Calculated with HSE06@PBE in GPAW 26.7.0: gap between filled and empty levels and maximum atomic spin moment of 16 point defects in crystals that contain aluminium. Before these calculations, all structures had been relaxed with PBEsol.

```
crystal    crystal structure                                      defect  gap between filled and empty levels (eV)  max. spin moment of an atom (μB)
AlHO2                 Pmn2_1            H interstitial, cell of 33 atoms                                      3.33                             0.254
AlF3                    R-3c                 F vacancy, cell of 31 atoms                                      2.61                             0.099
MgZnAl4O8              F-43m            H interstitial, cell of 29 atoms                                      2.45                             0.215
GaAlN2                 P-4m2            N interstitial, cell of 33 atoms                                      2.39                             0.236
Al2O3                   R-3c                   P-doped, cell of 40 atoms                                      2.09                             0.284
AlBN2                  P-4m2                   C-doped, cell of 32 atoms                                      1.82                             0.208
AlN                 wurtzite            N interstitial, cell of 37 atoms                                      1.73                             0.211
Cs3AlO3               P2_1/c                   P-doped, cell of 28 atoms                                      1.55                             0.259
LaAlO3                  Cmcm  Al vacancy (site 1 of 2), cell of 29 atoms                                      1.42                             0.446
SrAl4O7                 C2/c  Al vacancy (site 2 of 2), cell of 23 atoms                                      1.00                             0.444
Y2AlGaO6                  R3                  Hf-doped, cell of 40 atoms                                      0.97                             0.280
Al2GaN3               Cmc2_1  Al vacancy (site 1 of 2), cell of 47 atoms                                      0.95                             0.227
Al2CdS4                  I-4                  Au-doped, cell of 35 atoms                                      0.82                             0.265
Al5GaN6                 P31m   N vacancy (site 3 of 3), cell of 35 atoms                                      0.71                             0.135
AlGaInN3                Imm2                In vacancy, cell of 29 atoms                                      0.57                             0.234
Al2GaInN4                 Pm                In vacancy, cell of 31 atoms                                      0.50                             0.233
```

The gap between filled and empty levels ranges from 0.50 eV for the In vacancy in Al2GaInN4 to 3.33 eV for the H interstitial in AlHO2. No clear link between gap between filled and empty levels and maximum atomic spin moment appears here.